Band gaps in crystals of space group Pm that contain sulfur

Here we compare 9 crystals of space group Pm that contain sulfur. We calculate their band gaps with r2SCAN, using VASP. Before these calculations, we relax the crystal structures with PBEsol. The mean atomic mass does not come from the calculations. It follows from the formula.

```json
[
  {"crystal": "Ag2SeC2SN2", "band gap (eV)": 2.34, "mean atomic mass (u)": 47.35},
  {"crystal": "Ag6AsPS8", "band gap (eV)": 0.92, "mean atomic mass (u)": 63.10},
  {"crystal": "Sr2SeSO6", "band gap (eV)": 4.22, "mean atomic mass (u)": 38.23},
  {"crystal": "Cd6Te3Se2S", "band gap (eV)": 0.94, "mean atomic mass (u)": 103.94},
  {"crystal": "MgZn2Hg2Te3S2", "band gap (eV)": 0.00, "mean atomic mass (u)": 100.32},
  {"crystal": "Cu2SeC2SN2", "band gap (eV)": 2.22, "mean atomic mass (u)": 36.27},
  {"crystal": "Ta2W2Te6SeS", "band gap (eV)": 0.00, "mean atomic mass (u)": 133.85},
  {"crystal": "Au2SeC2SN2", "band gap (eV)": 2.01, "mean atomic mass (u)": 69.63},
  {"crystal": "Ge2SeSO6", "band gap (eV)": 3.08, "mean atomic mass (u)": 35.23}
]
```

Where the band gap is larger, the mean atomic mass tends to be lower. Ag2SeC2SN2 and Cu2SeC2SN2 break the tendency. The band gap is larger for Ag2SeC2SN2 (2.34 eV, against 2.22 eV), while the mean atomic mass is higher for Ag2SeC2SN2 (47.35 u, against 36.27 u).